### Crystals that contain cadmium: calculated elastic constant C44, formation energy and basal-plane lattice thermal conductivity at 300 K

The table below lists the elastic constant C44, formation energy and basal-plane lattice thermal conductivity at 300 K of 9 crystals that contain cadmium, all calculated with PBEsol in VASP 6.6.1.

| crystal | structure | C44 (GPa) | formation energy (eV/atom) | basal-plane lattice thermal conductivity at 300 K (W/(m K)) |
|---|---|---|---|---|
| CdGeO3 | R-3 | 34.6 | -1.55 | 8 |
| Cd2SeS | P-4m2 | 23.8 | -0.58 | 9 |
| MgCdSe2 | R-3m | 36.3 | -0.85 | 2 |
| Cd5TeSeS3 | R3m | 13.1 | -0.53 | 4 |
| CdPbP2 | I-42d | 34.4 | 0.12 | 14 |
| Mg2Cd2TeS3 | R3m | 13.2 | -0.91 | 5 |
| CdTiO3 | R-3 | 39.3 | -2.37 | 6 |
| ZnCd2Se3 | I-4m2 | 25.6 | -0.58 | 6 |
| CdAg2SnTe4 | I-42m | 18.8 | -0.16 | 2 |

Knowing the basal-plane lattice thermal conductivity at 300 K of a crystal in this table tells us little about its elastic constant C44. The 3 crystals that contain tellurium have a mean basal-plane lattice thermal conductivity at 300 K of 4 W/(m K), the others one of 8 W/(m K).